Films with (010) faces that contain oxygen, calculated electron affinity, ionisation energy and band gap

For 6 films with (010) faces that contain oxygen, the electron affinity, ionisation energy and band gap were calculated with TPSS in VASP 6.6.1. The values are given below. The crystal structures had been relaxed beforehand with PBE.

| crystal | crystal structure | film | electron affinity (eV) | ionisation energy (eV) | band gap (eV) |
|---|---|---|---|---|---|
| MgTi2O5(010) | Cmcm | 9.8 Å | 5.071 | 7.63 | 2.6 |
| Zr2SnO6(010) | – | 8 Å, Sn at the surface | 4.031 | 5.86 | 1.8 |
| HfGeN2O(010) | Cc | 6.2 Å | 2.900 | 4.98 | 2.1 |
| Zr2TiO6(010) | – | 8 Å, Ti at the surface | 2.554 | 5.02 | 2.5 |
| Zr2HfO6(010) | – | 8 Å, Hf at the surface | 1.639 | 3.80 | 2.2 |
| ZrO2(010) | – | 8 Å, Zr at the surface | 1.421 | 3.61 | 2.2 |

Ionisation energy: maximum for MgTi2O5(010) (7.63 eV), minimum for ZrO2(010) (3.61 eV). The ionisation energy and the electron affinity tend to increase together. An exception is Zr2TiO6(010): its ionisation energy is higher than that of HfGeN2O(010) (5.02 eV against 4.98 eV), yet its electron affinity is smaller (2.554 eV against 2.900 eV).